Work function and density of states near the Fermi level of films with (010) faces

This table reports calculated work function and density of states near the Fermi level for 15 films with (010) faces. The calculations used PBE+rVV10L in VASP 6.6.1. Structural relaxation preceded the calculations and was carried out with PBE.

```
crystal,crystal structure,film,work function (eV),DOS within 0.2 eV of the Fermi level (states/eV per atom)
Hf2TiCN2(010),Imm2,11.3 Å,2.811,0.36
Ca4AgAuSi2(010),–,"8 Å, Au at the surface",2.985,0.51
Ca4CdAgSi2(010),–,"8 Å, Cd at the surface",3.011,0.63
Ca2AgSi(010),–,"8 Å, Ag at the surface",3.052,0.60
Ca4AgHgSi2(010),–,"8 Å, Hg at the surface",3.061,0.64
Ta2NbC3(010),Immm,9.0 Å,3.611,0.30
Mo2AsP(010),Pmc2_1,19.2 Å,3.644,0.65
CuAuSn8(010),C222,17.7 Å,4.062,0.51
WMoSi2Ge2(010),Amm2,9.3 Å,4.414,0.51
TiGe2(010),Fddd,8.7 Å,4.468,0.55
Nb2AsP(010),Imm2,5.1 Å,4.471,0.98
TiW(010),Cmmm,13.7 Å,4.687,1.46
Ni2SiGe(010),P2_1/m,6.9 Å,4.716,0.46
Pt4SiGe(010),C2/m,8.0 Å,5.102,0.53
PtIrO4(010),Cmmm,12.9 Å,6.374,0.60
```

With 6.374 eV, PtIrO4(010) shows the largest work function of the crystals listed, whereas Hf2TiCN2(010) shows the smallest work function, 2.811 eV. In this set, work function and density of states near the Fermi level do not appear to be related in any clear way. Separating the 4 crystals that contain calcium from the others gives mean work function values of 3.027 eV and 4.396 eV, respectively.